For 15 crystals of space group P4mm I ran PBEsol calculations in the unnamed code. The table shows the resulting mean nearest-neighbour distance and density. The mean atomic mass column comes straight from the chemical formula, not from the calculations.

```
crystal,mean atomic mass (u),mean nearest-neighbour distance (Å),density (g/cm³)
Ta2CrRuN2,90.5,2.0720,13.3
CuPtMo2,112.6,2.6215,13.0
HfTaNb2N4,75.2,2.1923,11.6
AlGaCu2Rh2Ru2,79.0,2.5400,10.2
TiAlCoPt,82.2,2.5721,10.1
Ni3Ag3Sb2,92.9,2.6600,9.9
HfTiCN,63.1,2.1788,9.7
TiAlRhRu,69.7,2.5945,8.4
Pb2SeS,131.4,2.9924,8.1
TaVSi2AsP,65.7,2.5102,7.6
HfSi3CN3,39.6,1.9129,7.0
Na2Ag2TeSe,78.0,2.8827,5.6
Ti3SiCN3,28.2,1.9853,5.1
NaNbO3,32.8,2.0373,4.4
CsRbBrCl,83.4,3.4817,4.1
```

I get the largest mean nearest-neighbour distance for CsRbBrCl, 3.4817 Å, and the smallest mean nearest-neighbour distance for HfSi3CN3, 1.9129 Å. In general, the mean nearest-neighbour distance and the mean atomic mass go up together here. Where the mean nearest-neighbour distance is larger, the mean atomic mass tends to be higher too. It doesn't hold for every pair. For TiAlRhRu I get a mean nearest-neighbour distance of 2.5945 Å and a mean atomic mass of 69.7 u, for Ta2CrRuN2 a mean nearest-neighbour distance of 2.0720 Å and a mean atomic mass of 90.5 u, so TiAlRhRu has the larger mean nearest-neighbour distance but its mean atomic mass is lower. I find almost equal mean nearest-neighbour distance values for CuPtMo2 and TiAlRhRu, 2.6215 Å and 2.5945 Å, but a clear gap in the mean atomic mass, 112.6 u against 69.7 u.